The Debye temperature, shear modulus and density of some crystals of space group P-4m2

For 10 crystals of space group P-4m2, we worked out the Debye temperature, shear modulus and density. The method was PET-OMAD-S, and the program was UPET. The table shows the values.

```
crystal     elastic Debye temperature (K)  shear modulus (GPa)  density (g/cm³)
MgHgTe2                            125.36                  8.5              5.9
Zn2TeS                             275.76                 29.1              5.2
Si2GeC                             544.61                 64.0              3.9
ZnCuS2                             255.05                 17.5              4.4
Cd3HgTe4                           144.70                 12.5              6.3
MgZnSe2                            245.40                 19.1              4.2
Hf2Ni2GeSn                         336.14                 73.2             10.6
La3YAl8                            335.78                 37.2              4.7
MgZnS2                             332.91                 23.0              3.1
ZnHg3Te4                           144.61                 14.2              7.4
```

There is a trend in the table. Crystals with a higher Debye temperature tend to have a higher shear modulus. Si2GeC and Hf2Ni2GeSn go against this trend. The Debye temperature of Si2GeC is higher (544.61 K against 336.14 K). But its shear modulus is lower (64.0 GPa against 73.2 GPa). 3 crystals in the table contain mercury. Their mean Debye temperature is 138.22 K. The other crystals have a mean Debye temperature of 332.24 K.